This table collects the effective electron mass and band gap of 11 crystals that contain calcium. The values come from PBEsol calculations carried out in CP2K. All structures had been relaxed with r2SCAN before these calculations. The mean atomic mass follows directly from each formula and is not a calculated quantity.

| crystal | structure | mean atomic mass (u) | electron mass (mₑ) | band gap (eV) |
|---|---|---|---|---|
| CaSnO3 | cubic perovskite | 41.4 | 0.203 | 1.5 |
| Ca2ScSbO6 | P4/mmm | 34.3 | 0.352 | 1.4 |
| Ca2ZrHfO6 | R3m | 44.6 | 0.461 | 3.6 |
| SrCaZrHfO6 | F-43m | 49.3 | 0.480 | 3.4 |
| CaZrO3 | cubic perovskite | 35.9 | 0.485 | 3.2 |
| CaHfO3 | cubic perovskite | 53.3 | 0.490 | 3.6 |
| CaTiO3 | cubic perovskite | 27.2 | 0.516 | 1.8 |
| CaSeO4 | Cmcm | 30.5 | 0.563 | 3.8 |
| SrCaTi2O6 | I-42m | 31.9 | 0.780 | 2.2 |
| CaMgHN | C2 | 19.8 | 0.987 | 2.3 |
| CaMgC2O6 | R-3 | 18.4 | 1.873 | 5.1 |

Of all entries, CaMgC2O6 has the largest effective electron mass, at 1.873 mₑ. CaSnO3 has the smallest, at 0.203 mₑ. A larger effective electron mass generally goes with a lower mean atomic mass.

Compare CaHfO3 and Ca2ScSbO6. The effective electron mass is larger for CaHfO3 (0.490 mₑ) than for Ca2ScSbO6 (0.352 mₑ), while the mean atomic mass is higher for CaHfO3 (53.3 u) than for Ca2ScSbO6 (34.3 u). SrCaZrHfO6 and CaSnO3 form a further exception. Although SrCaZrHfO6 has a larger effective electron mass (0.480 mₑ, compared with 0.203 mₑ for CaSnO3), its mean atomic mass is higher: 49.3 u, compared with 41.4 u. Replacing one element by the next member of its group does not shift the effective electron mass consistently: CaTiO3 0.516 mₑ, CaZrO3 0.485 mₑ, CaHfO3 0.490 mₑ. CaZrO3 and CaHfO3 are close in effective electron mass, at 0.485 mₑ and 0.490 mₑ, yet well apart in mean atomic mass, at 35.9 u and 53.3 u.